This entry records the degree of spin polarisation near the Fermi level and Fermi velocity of 8 crystals of space group R3m. The values came from PBEsol calculations run in Quantum ESPRESSO. The calculations started from structures already relaxed with PBE. Mean atomic masses were taken from the formulas, not from the calculations.

```
crystal,mean atomic mass (u),degree of spin polarisation (%),mean Fermi velocity (×10⁵ m/s)
CdCuO2,52.0,31.8,1.8
TiCrCN,31.5,44.2,2.6
Ni2PdPt,104.7,67.8,2.7
CoNi2Pt,92.8,72.7,2.9
CrCdTe2,104.9,100.0,3.3
CrNiTe2,91.5,51.3,3.5
NbCrCN,42.7,8.3,3.6
CoCuAg2,84.6,62.6,3.9
```

A higher degree of spin polarisation near the Fermi level tended to go with a higher mean atomic mass in this table. One case ran the other way: TiCrCN, with the higher degree of spin polarisation near the Fermi level (44.2 % against 31.8 % for CdCuO2), had a mean atomic mass of 31.5 u, lower than the 52.0 u of CdCuO2. CrCdTe2 came out with the highest degree of spin polarisation near the Fermi level (100.0 %), while NbCrCN had the lowest degree of spin polarisation near the Fermi level (8.3 %).